### Crystals that contain tantalum compared by volume per atom, Fermi velocity and formation energy

For 7 crystals that contain tantalum, the volume per atom, Fermi velocity and formation energy were calculated in Quantum ESPRESSO 7.5 at the PBEsol level and are listed below.

```
crystal	volume per atom (Å³)	mean Fermi velocity (×10⁵ m/s)	formation energy (eV/atom)
TiTa (CsCl type)	16.875	3.7	0.1081
TaAl (CsCl type)	16.288	4.4	0.0943
TaGaPt2 (Heusler)	15.747	5.2	-0.4524
TaVSi2 (Immm)	14.038	5.5	-0.3231
TaGaO2 (R-3m)	12.721	6.9	-1.7508
TaVC (P3m1)	12.157	2.6	-0.5492
TaCrN2 (Pmm2)	9.323	2.6	-0.9568
```

By and large, volume per atom increases along with formation energy across these crystals. One exception: TaVSi2 has the higher formation energy (−0.3231 eV/atom against −0.4524 eV/atom for TaGaPt2), yet its volume per atom (14.038 Å³) is smaller than that of TaGaPt2 (15.747 Å³).